Table: density and mean nearest-neighbour distance for crystals of space group P6_3mc that contain nitrogen

Calculated density and mean nearest-neighbour distance for 12 crystals of space group P6_3mc that contain nitrogen follow. Method: SevenNet-l3i5, program: SevenNet. The mean atomic mass comes straight from the formula. It is not an output of the calculations.

```
crystal,density (g/cm³),mean nearest-neighbour distance (Å),mean atomic mass (u)
AlNO4,1.895,1.43,17.5
B4P3N,3.030,1.76,18.8
ScAl2N3,3.264,1.93,23.5
Sc2BN3,3.353,1.82,23.8
VRuCN,7.630,1.98,44.5
Ga3PN2,5.151,2.01,44.7
CrRuCN,7.691,1.98,44.8
In2BN3,6.160,1.87,47.1
Ga3AsN2,5.879,2.04,52.0
RuMoCN,8.607,2.04,55.8
Ga3SbN2,6.145,2.12,59.8
WN,16.019,2.17,98.9
```

For WN the mean nearest-neighbour distance is 2.17 Å. No crystal in the table goes above that. For AlNO4 it is 1.43 Å, and none goes below. The mean nearest-neighbour distance and the mean atomic mass tend to rise together in this table. A crystal with a larger mean nearest-neighbour distance will most often have a higher mean atomic mass. A few may break the pattern. Not every pair follows the trend. For VRuCN the mean nearest-neighbour distance is 1.98 Å and the mean atomic mass is 44.5 u. For In2BN3 they are 1.87 Å and 47.1 u. So VRuCN has the larger mean nearest-neighbour distance, but its mean atomic mass is lower. In the series Ga3PN2 2.01 Å, Ga3AsN2 2.04 Å, Ga3SbN2 2.12 Å, one element moves down its group. With each step the mean nearest-neighbour distance gets larger.